Fermi velocity, density and density of states near the Fermi level for a set of crystals that contain tungsten

The following table gathers 8 crystals that contain tungsten, together with their Fermi velocity, density and density of states near the Fermi level as calculated at the PBE level in GPAW.

```json
[
  {"crystal": "Re2W", "structure": "I4/mmm", "mean Fermi velocity (×10⁵ m/s)": 6.390, "density (g/cm³)": 19.972, "DOS within 0.2 eV of the Fermi level (states/eV per atom)": 0.86},
  {"crystal": "TaWC", "structure": "P3m1", "mean Fermi velocity (×10⁵ m/s)": 6.568, "density (g/cm³)": 15.726, "DOS within 0.2 eV of the Fermi level (states/eV per atom)": 0.34},
  {"crystal": "WB", "structure": "Cmcm", "mean Fermi velocity (×10⁵ m/s)": 6.559, "density (g/cm³)": 15.418, "DOS within 0.2 eV of the Fermi level (states/eV per atom)": 0.41},
  {"crystal": "NbW", "structure": "Cmme", "mean Fermi velocity (×10⁵ m/s)": 5.906, "density (g/cm³)": 13.548, "DOS within 0.2 eV of the Fermi level (states/eV per atom)": 0.65},
  {"crystal": "WAs", "structure": "wurtzite", "mean Fermi velocity (×10⁵ m/s)": 3.325, "density (g/cm³)": 12.273, "DOS within 0.2 eV of the Fermi level (states/eV per atom)": 1.00},
  {"crystal": "WMoC2", "structure": "Imm2", "mean Fermi velocity (×10⁵ m/s)": 5.258, "density (g/cm³)": 12.078, "DOS within 0.2 eV of the Fermi level (states/eV per atom)": 0.19},
  {"crystal": "VWC2", "structure": "Pmm2", "mean Fermi velocity (×10⁵ m/s)": 2.899, "density (g/cm³)": 10.785, "DOS within 0.2 eV of the Fermi level (states/eV per atom)": 0.75},
  {"crystal": "ZrWGe2", "structure": "Immm", "mean Fermi velocity (×10⁵ m/s)": 5.809, "density (g/cm³)": 9.941, "DOS within 0.2 eV of the Fermi level (states/eV per atom)": 0.52}
]
```

If you plot the Fermi velocity against the density, most points follow a rising trend, so a higher density usually means a higher Fermi velocity. Contrary to this tendency, WAs has a higher density than ZrWGe2 (12.273 g/cm³ against 9.941 g/cm³), while its Fermi velocity is lower (3.325 ×10⁵ m/s against 5.809 ×10⁵ m/s).

Keep in mind that PBE usually gives slightly larger volumes than measured, and therefore slightly too low densities.